Below you find the minimum direct gap and density of 17 crystals of four elements. None of these values were measured. They were calculated with PBE+U in SIESTA.

| crystal | structure | minimum direct gap (eV) | density (g/cm³) |
|---|---|---|---|
| Sr2CuBrO2 | R-3m | 3.2 | 4.28 |
| CuPb2BrO2 | R-3m | 2.1 | 7.04 |
| Ba2TiPbO6 | Amm2 | 0.7 | 6.74 |
| HfSi2SnO8 | Immm | 1.9 | 6.37 |
| Ba2HfPbO6 | P4/mmm | 1.0 | 7.96 |
| ScAlCu2O4 | C2/m | 2.2 | 4.64 |
| SrCaTi2O6 | P4/mmm | 2.5 | 4.36 |
| Li2TaNbO6 | R3 | 3.4 | 5.83 |
| Ba3Ti2SnO9 | P4/mmm | 2.0 | 6.20 |
| Mg2CrWO8 | Amm2 | 2.8 | 4.29 |
| TiSi2SnO8 | Immm | 2.1 | 4.87 |
| Ba2CuBrO2 | R-3m | 3.0 | 4.73 |
| InAgW2O8 | P2 | 1.4 | 7.64 |
| AlGaCu2O4 | C2/m | 1.7 | 5.46 |
| SrCaTi2O6 | Pmm2 | 2.5 | 4.36 |
| K2TaVO6 | Fm-3m | 0.8 | 5.56 |
| Cs2BaV4O12 | P4/mmm | 2.9 | 3.43 |

- Which crystal has the highest density? The answer is Ba2HfPbO6, with 7.96 g/cm³. The lowest density is found for Cs2BaV4O12, with 3.43 g/cm³.
- The density and the minimum direct gap tend to move in opposite directions. Where the density is higher, the minimum direct gap is usually smaller. A few crystals may not follow this.
- The trend has exceptions, and Li2TaNbO6 and SrCaTi2O6 (P4/mmm) are one example. Li2TaNbO6 has a higher density than SrCaTi2O6 (P4/mmm) (5.83 g/cm³ versus 4.36 g/cm³). Still, the minimum direct gap of Li2TaNbO6 is larger (3.4 eV versus 2.5 eV).
- Some crystals contain lead. There are 3 of them. On average, their density is 7.25 g/cm³. For the others, the average is 5.14 g/cm³.

Calculations like these cannot tell us whether every one of these crystals can be made. Some of them exist only on paper.